The table below gives the formation energy and effective electron mass for 13 crystals of space group I-4m2. All values were obtained from PBE calculations carried out in SIESTA 5.4.2.

| crystal | formation energy (eV/atom) | electron mass (mₑ) |
|---|---|---|
| NbSi2BiO8 | -2.2163 | 1.33 |
| LuYV2O8 | -3.0638 | 1.12 |
| Zr2SiSnO8 | -2.6215 | 0.76 |
| Zr2SiPbO8 | -2.4314 | 0.74 |
| Y2AsPO8 | -2.6072 | 0.71 |
| ZrHfO4 | -3.5088 | 0.66 |
| SiGe | 0.3218 | 0.28 |
| Lu2ScInN4 | -1.4586 | 0.27 |
| Mg2ZnSe2S | -1.1212 | 0.18 |
| Zn4CdS5 | -0.8737 | 0.16 |
| Zn4CdSe5 | -0.6355 | 0.09 |
| Zn4CdTe5 | -0.3394 | 0.08 |
| Ga5AsP4 | -0.4031 | 0.08 |

- Along the series Zn4CdS5 0.16 mₑ, Zn4CdSe5 0.09 mₑ, Zn4CdTe5 0.08 mₑ, in which a single element is replaced by the next member down its group, the effective electron mass decreases at every step.
- A larger effective electron mass is, for most of the crystals, accompanied by a lower formation energy.
- Comparing NbSi2BiO8 and ZrHfO4 shows a deviation from this behaviour, since NbSi2BiO8 combines a larger effective electron mass (1.33 mₑ against 0.66 mₑ) with a formation energy that is higher (-2.2163 eV/atom against -3.5088 eV/atom).
- The 6 crystals that contain oxygen have a mean effective electron mass of 0.89 mₑ, compared with 0.16 mₑ for the remaining crystals.